Debye temperature, Young's modulus and mean nearest-neighbour distance of crystals of three elements

Using SevenNet-0 in SevenNet, the Debye temperature, Young's modulus and mean nearest-neighbour distance were calculated for 16 crystals of three elements, and the results are tabulated below.

```
crystal          structure  elastic Debye temperature (K)  Young's modulus (GPa)  mean nearest-neighbour distance (Å)
Ga3AlN4              Pm-3m                            645                 285.67                               2.1095
GaAlN2                P3m1                            679                 249.02                               1.9239
CoNiRu                  Cm                            357                 164.74                               2.4928
CaNbO3    cubic perovskite                            500                 153.16                               2.1917
TaNbCo4              P-6m2                            309                 141.88                               2.5042
Ni2PdPt               Pmm2                            271                 132.84                               2.5932
ZnGe2O5                P-1                            451                 128.00                               1.8323
Al5CoNi4            P4/mmm                            403                 123.60                               2.4866
GaB3P4               P-43m                            487                 111.13                               2.0370
Ni3PdGe4                Pm                            254                  77.64                               2.4001
Sr5P3O12               P-1                            334                  67.81                               1.8802
GaInAs2              P-4m2                            223                  54.77                               2.5555
Si2Ge3Sn             I-4m2                            237                  51.13                               2.4696
TlBiTe2               R-3m                            127                  31.69                               3.2530
NiAg2Sn                 Pm                            136                  29.22                               2.6677
K2SiF6               Fm-3m                            261                  25.86                               1.9912
```

TlBiTe2 has the largest mean nearest-neighbour distance (3.2530 Å), while ZnGe2O5 has the smallest mean nearest-neighbour distance (1.8323 Å). As a tendency, a larger mean nearest-neighbour distance goes with a lower Debye temperature. For CaNbO3 and Sr5P3O12 the order is different: CaNbO3 has the larger mean nearest-neighbour distance (2.1917 Å versus 1.8802 Å), while its Debye temperature (500 K) is higher than that of Sr5P3O12 (334 K).